Table of density of states near the Fermi level, elastic constant C11 and longitudinal speed of sound for crystals that contain tin

All entries in the table come from PBEsol calculations in VASP and give the density of states near the Fermi level, elastic constant C11 and longitudinal speed of sound of 11 crystals that contain tin.

\begin{tabular}{lrrrr}
\hline
crystal & structure & DOS within 0.2 eV of the Fermi level (states/eV per atom) & C11 (GPa) & longitudinal speed of sound (km/s) \\
\hline
BeAg2SnSe4 & I-42m & 0.097 & 69.55 & 3.8 \\
SnP3 & R-3m & 0.235 & 120.94 & 4.5 \\
Ba2RuSnO6 & Fm-3m & 0.455 & 308.63 & 6.3 \\
NiPd2Sn & P4/mmm & 0.468 & 249.20 & 5.0 \\
MgCuSn & half-Heusler & 0.336 & 122.43 & 4.6 \\
Ti2Sn & P6\_3/mmc & 0.608 & 225.35 & 5.6 \\
SrSnP & P4/nmm & 0.266 & 74.34 & 4.1 \\
GeSnPb2 & P-4m2 & 0.203 & 62.36 & 2.9 \\
NiAgSn2 & P-3m1 & 0.409 & 137.42 & 4.1 \\
Si3Ge2Sn & P3m1 & 0.096 & 141.48 & 5.7 \\
NiPt2Sn & P4/mmm & 0.396 & 305.25 & 4.6 \\
\hline
\end{tabular}

Values of density of states near the Fermi level range from 0.096 states/eV per atom for Si3Ge2Sn to 0.608 states/eV per atom for Ti2Sn. Across the table, a higher density of states near the Fermi level and a higher elastic constant C11 generally occur together. SrSnP runs against this trend: its density of states near the Fermi level is higher than that of Si3Ge2Sn (0.266 states/eV per atom against 0.096 states/eV per atom), yet its elastic constant C11 is lower (74.34 GPa against 141.48 GPa). The comparison of Ti2Sn with Ba2RuSnO6 also runs against the tendency. Ti2Sn has a higher density of states near the Fermi level, 0.608 states/eV per atom compared with 0.455 states/eV per atom, while its elastic constant C11, 225.35 GPa, is lower than that of Ba2RuSnO6, 308.63 GPa.